### Crystals of space group R-3m that contain tungsten compared by elastic constant C44 and elastic constant C33

Each row of the table is one of 7 crystals of space group R-3m that contain tungsten, and the columns give the elastic constant C44 and elastic constant C33. These values were obtained by calculation with PBEsol in the unnamed plane-wave code.

| crystal | C44 (GPa) | C33 (GPa) |
|---|---|---|
| Nb2W3 | 116.0 | 366.82 |
| WB3 | 277.8 | 475.19 |
| ZrW3C4 | 250.8 | 536.02 |
| TiW2B6 | 173.2 | 414.41 |
| Re2W3 | 150.9 | 591.23 |
| NbW4 | 146.0 | 458.99 |
| TiW4 | 130.1 | 410.02 |

As a rough rule, crystals with a higher elastic constant C33 also tend to have a higher elastic constant C44. The trend breaks for Re2W3 and WB3: Re2W3 has a higher elastic constant C33 (591.23 GPa, against 475.19 GPa for WB3), but the elastic constant C44 of Re2W3 is lower, at 150.9 GPa against 277.8 GPa. Of all the crystals listed, WB3 has the highest elastic constant C44 and Nb2W3 the lowest elastic constant C44, with 277.8 GPa and 116.0 GPa.